### Computed Fermi velocity, density of states near the Fermi level and volume per atom of crystals of space group I4/mmm

Each row is one of 9 crystals of space group I4/mmm, and the columns give the Fermi velocity, density of states near the Fermi level and volume per atom. The numbers are calculated, using PBE as implemented in Quantum ESPRESSO.

| crystal | mean Fermi velocity (×10⁵ m/s) | DOS within 0.2 eV of the Fermi level (states/eV per atom) | volume per atom (Å³) |
|---|---|---|---|
| Cu2Pt | 7.695 | 0.38 | 13.156 |
| VNi3 | 2.627 | 0.70 | 11.212 |
| Cu2Pb | 9.279 | 0.40 | 17.947 |
| MnNi2 | 2.951 | 0.97 | 11.763 |
| VSi2 | 4.926 | 0.41 | 12.824 |
| BeAu2 | 11.079 | 0.24 | 14.581 |
| Al3In | 14.245 | 0.42 | 19.228 |
| TaAl3 | 3.479 | 0.17 | 15.931 |
| VPt3 | 3.017 | 0.93 | 14.913 |

If you sort by volume per atom, the Fermi velocity tends to climb along with it. It is a tendency, not a strict rule. TaAl3 and Cu2Pt go against the trend. TaAl3 has the larger volume per atom of the two (15.931 Å³ versus 13.156 Å³), but its Fermi velocity of 3.479 ×10⁵ m/s is lower than the 7.695 ×10⁵ m/s we get for Cu2Pt. Comparing VPt3 with VSi2 likewise goes against the trend. With 14.913 Å³, VPt3 has a larger volume per atom than VSi2 at 12.824 Å³, but VPt3 ends up with a Fermi velocity of 3.017 ×10⁵ m/s, which is lower than the 4.926 ×10⁵ m/s we get for VSi2. Of all the crystals here, Al3In has the largest volume per atom, at 19.228 Å³, and VNi3 has the smallest, at 11.212 Å³. Group the crystals into those that contain vanadium, 3 of them, and the others. The mean volume per atom is 12.983 Å³ for the first group and 15.434 Å³ for the second.